Table of calculated volume per atom, elastic constant C11 and elastic constant C12 for crystals of two elements

Calculations with optB88-vdW, carried out in SIESTA 5.4.2, provided the volume per atom, elastic constant C11 and elastic constant C12 of the 12 crystals of two elements given in the table.

| crystal | structure | volume per atom (Å³) | C11 (GPa) | C12 (GPa) |
|---|---|---|---|---|
| MgCl2 | R-3m | 22.469 | 68.7 | 16.94 |
| SrGe2 | I4/mmm | 29.554 | 44.8 | 20.16 |
| Mg2Ge | antifluorite | 22.077 | 111.3 | 20.81 |
| HfTe2 | CdI2 type | 31.315 | 86.3 | 21.05 |
| ZrS2 | P6_3mc | 22.885 | 135.6 | 30.38 |
| InF3 | R-3c | 13.863 | 79.7 | 30.97 |
| Na2O | Pn-3m | 21.183 | 25.8 | 32.89 |
| ScP | rock salt | 18.708 | 235.2 | 38.33 |
| ZnTe | R3m | 29.081 | 83.3 | 42.79 |
| NaCu2 | cubic Laves | 15.508 | 107.8 | 47.80 |
| CdO | rock salt | 13.486 | 242.3 | 103.20 |
| AlCu | CsCl type | 13.574 | 90.5 | 127.22 |

The largest volume per atom in the table is found for HfTe2, at 31.315 Å³, and the smallest for CdO, at 13.486 Å³. Where the elastic constant C12 is higher, the volume per atom is mostly smaller.

An exception to this trend is HfTe2: its elastic constant C12 is higher than that of MgCl2 (21.05 GPa vs 16.94 GPa), yet its volume per atom is larger (31.315 Å³ vs 22.469 Å³). Comparable values of the elastic constant C12 are obtained for Mg2Ge and HfTe2 (20.81 GPa and 21.05 GPa). Their volumes per atom, however, are clearly different: 22.077 Å³ for Mg2Ge and 31.315 Å³ for HfTe2.